# Calculated gap between filled and empty levels and distance to the site's neighbours of phosphorus-doped crystals that contain nitrogen

For 12 phosphorus-doped crystals that contain nitrogen, the table reports the gap between filled and empty levels and distance to the site's neighbours. All entries come from PBE calculations that we run in VASP 6.6.1.

```
crystal      crystal structure                     defect  gap between filled and empty levels (eV)  mean distance to neighbours (Å)
YN                   rock salt  P-doped, cell of 32 atoms                                     0.047                            2.615
Al4AsN3                  P-43m  P-doped, cell of 32 atoms                                     0.000                            2.388
Ta3Al3N8                  R-3m  P-doped, cell of 28 atoms                                     0.290                            2.315
Ga2InN3                   P3m1  P-doped, cell of 36 atoms                                     0.321                            2.284
Al2Ga3InN6                  Cm  P-doped, cell of 24 atoms                                     0.944                            2.284
GaN                zinc blende  P-doped, cell of 32 atoms                                     1.145                            2.236
GaAlN2                   P-4m2  P-doped, cell of 32 atoms                                     1.764                            2.226
AlGa2N3                     Cm  P-doped, cell of 36 atoms                                     1.855                            2.223
AlN                   wurtzite  P-doped, cell of 36 atoms                                     3.049                            2.212
BN                    wurtzite  P-doped, cell of 36 atoms                                     4.234                            1.793
Na2LiC3N3O3                 Cm  P-doped, cell of 36 atoms                                     3.719                            1.605
NiN2O6                    Pa-3  P-doped, cell of 36 atoms                                     1.452                            1.486
```

A larger distance to the site's neighbours mostly goes with a smaller gap between filled and empty levels in this set. P-doped AlN and P-doped NiN2O6 illustrate a departure: the distance to the site's neighbours is 2.212 Å for P-doped AlN and 1.486 Å for P-doped NiN2O6, but the gap between filled and empty levels of P-doped AlN (3.049 eV) is larger than that of P-doped NiN2O6 (1.452 eV). P-doped YN has the largest distance to the site's neighbours in the table (2.615 Å), and P-doped NiN2O6 has the smallest distance to the site's neighbours (1.486 Å).